For 11 crystals of space group P3m1 I calculated the formation energy and density with SevenNet-0, using SevenNet, and collected the results below.

| crystal | formation energy (eV/atom) | density (g/cm³) |
|---|---|---|
| Co3Ru3WMo | −0.0452 | 11.849 |
| La2LuYO6 | −3.4809 | 7.129 |
| Pb2TeSe | −0.4305 | 6.255 |
| MgHgTeSe | −0.5845 | 5.535 |
| Ni3Si5Sb | −0.3290 | 5.518 |
| Ni3Si5As | −0.3411 | 5.199 |
| MgZn7O8 | −1.6224 | 5.111 |
| AlGaIn2As4 | −0.3057 | 4.885 |
| Ni3Si5P | −0.3453 | 4.792 |
| NaAlTe2 | −0.5654 | 3.570 |
| TiSiC2 | −0.2575 | 3.547 |

- Of all the crystals here, TiSiC2 has the lowest density, 3.547 g/cm³, and Co3Ru3WMo the highest, 11.849 g/cm³.
- There is no clear trend linking density to formation energy among these crystals.
- With only one element changing down its group, the density goes up step by step: Ni3Si5P 4.792 g/cm³, Ni3Si5As 5.199 g/cm³, Ni3Si5Sb 5.518 g/cm³.